Each of the 13 crystals of space group R-3m that contain iodine in the table was calculated with PET-MAD-S 1.6 in UPET, and the columns give the resulting lattice parameter a and minimum optical phonon frequency.

| crystal | a (Å) | min. optical phonon at Γ (cm⁻¹) |
|---|---|---|
| SrMgI4 | 5.95 | -146.01 |
| Zn2AsI | 3.94 | -49.40 |
| Hg2AsI | 4.23 | -37.46 |
| Na3AuI4 | 4.49 | -33.29 |
| Cd2AsI | 4.19 | -26.85 |
| BaSrI2F2 | 4.30 | 11.34 |
| Cs2Rb2PI | 6.08 | 28.37 |
| Cs3RbI2Br2 | 5.27 | 28.67 |
| Li4AgI5 | 4.27 | 29.50 |
| Na3LiI4 | 4.46 | 36.04 |
| Pb2IN | 3.92 | 47.80 |
| KNaI2 | 4.74 | 53.98 |
| Li4IN | 3.87 | 108.13 |

The minimum optical phonon frequency ranges from -146.01 cm⁻¹ for SrMgI4 to 108.13 cm⁻¹ for Li4IN. In this table, minimum optical phonon frequency and lattice parameter a show no clear relation. Replacing one element by the next in its group does not move the minimum optical phonon frequency in one direction: Zn2AsI -49.40 cm⁻¹, Cd2AsI -26.85 cm⁻¹, Hg2AsI -37.46 cm⁻¹. In this table, imaginary phonon frequencies are listed as negative numbers. Any such entry shows that the structure is unstable in its current form. Some of these crystals exist only on paper, and calculations of this kind do not establish whether all of them can be made.